Table: net spin moment per atom, formation energy and mean nearest-neighbour distance of crystals of space group R-3m that contain tungsten

We calculated net spin moment per atom, formation energy and mean nearest-neighbour distance for 13 crystals of space group R-3m that contain tungsten. The method was PBEsol and the program was VASP. The results are collected in the table below. Keep in mind that the mean atomic mass is fixed by the formula. It is not an outcome of the calculations.

| crystal | net moment per atom (μB) | formation energy (eV/atom) | mean atomic mass (u) | mean nearest-neighbour distance (Å) |
|---|---|---|---|---|
| CrWN2 | 0.68 | -0.3119 | 66 | 2.080 |
| BaSrMnWO6 | 0.44 | -2.5245 | 56 | 2.126 |
| CoNiW4 | 0.16 | 0.7553 | 142 | 2.393 |
| CoNiW2Si2 | 0.23 | 0.1240 | 90 | 2.406 |
| CoCuW4 | 0.15 | 0.9233 | 143 | 2.426 |
| CoAgW4 | 0.06 | 0.8020 | 150 | 2.430 |
| TiCo4W | 0.22 | -0.1769 | 78 | 2.432 |
| Al2FeCo4W | 0.93 | -0.2647 | 66 | 2.449 |
| Co3IrW2 | 0.36 | -0.0167 | 123 | 2.480 |
| Ti2VMn4W | 0.04 | -0.3017 | 69 | 2.493 |
| Hf2VMn4W | 0.04 | -0.1643 | 101 | 2.582 |
| MnW3 | 0.30 | 0.1133 | 152 | 2.666 |
| FeW3 | 0.55 | 0.1487 | 152 | 2.669 |

CoCuW4 has the highest formation energy in the table, 0.9233 eV/atom. At the other end, BaSrMnWO6 has the lowest formation energy, -2.5245 eV/atom. Most crystals with a higher formation energy also have a higher mean atomic mass. This is a tendency, not a strict rule. The tendency does not hold everywhere. Take CoNiW4 and MnW3. The formation energy of CoNiW4 is 0.7553 eV/atom and that of MnW3 is 0.1133 eV/atom, so CoNiW4 has the higher formation energy. Even so, the mean atomic mass of CoNiW4 is lower than that of MnW3, 142 u compared with 152 u. Of the crystals in the table, 4 contain manganese. These have a mean formation energy of -0.7193 eV/atom. The other crystals have a mean of 0.2203 eV/atom.